For 6 films with (100) faces, the minimum direct gap, electron affinity and mean nearest-neighbour distance given below were calculated with r2SCAN using the unnamed plane-wave code.

```
crystal         crystal structure    film  minimum direct gap (eV)  electron affinity (eV)  mean nearest-neighbour distance (Å)
KNa2AsO4(100)               I-42m  11.5 Å                     3.96                     2.6                                1.958
ZnCd2Te3(100)                Imm2   4.5 Å                     2.49                     3.1                                2.642
Ba2Cu2O3(100)                C2/m  19.4 Å                     2.25                     1.4                                1.984
SrCu2SiS4(100)              I-42m   6.1 Å                     1.70                     3.3                                2.293
Zn3Hg2Se5(100)               Imm2   8.2 Å                     1.55                     4.3                                2.448
Rb2SiI5Br(100)               I4mm   3.9 Å                     1.35                     4.5                                2.849
```

- In most pairs of crystals, the one whose minimum direct gap is larger has the smaller electron affinity.
- One departure from the trend concerns KNa2AsO4(100) and Ba2Cu2O3(100). The minimum direct gap is 3.96 eV for KNa2AsO4(100) and 2.25 eV for Ba2Cu2O3(100), while the electron affinity is 2.6 eV and 1.4 eV respectively, so the electron affinity of KNa2AsO4(100) is larger.
- Among the crystals listed, Rb2SiI5Br(100) has the largest electron affinity, at 4.5 eV, and Ba2Cu2O3(100) the smallest electron affinity, at 1.4 eV.